Effective electron mass and Debye temperature computed for a set of crystals that contain sulfur

The effective electron mass and Debye temperature given here for 9 crystals that contain sulfur are results of PBE+D4 calculations run in CP2K.

| crystal | electron mass (mₑ) | elastic Debye temperature (K) |
|---|---|---|
| La2Se2S (P-6m2) | 0.67 | 153.8 |
| ZnHgS2 (P-4m2) | 0.07 | 220.9 |
| Cd2SeS (P-4m2) | 0.08 | 189.2 |
| Li2S (antifluorite) | 0.40 | 606.0 |
| Cd4Se3S (P-43m) | 0.07 | 179.4 |
| CdS (zinc blende) | 0.12 | 210.7 |
| Zn3HgSe2S2 (P3m1) | 0.09 | 241.3 |
| Cd4SeS3 (P-43m) | 0.10 | 196.2 |
| Li4SeS (R-3m) | 0.43 | 466.1 |

Among these crystals, the Debye temperature is highest for Li2S (606.0 K) and lowest for La2Se2S (153.8 K). The table shows no clear relation between the Debye temperature and the effective electron mass. The 4 crystals that contain cadmium have a mean Debye temperature of 193.9 K. The others have a mean Debye temperature of 337.6 K.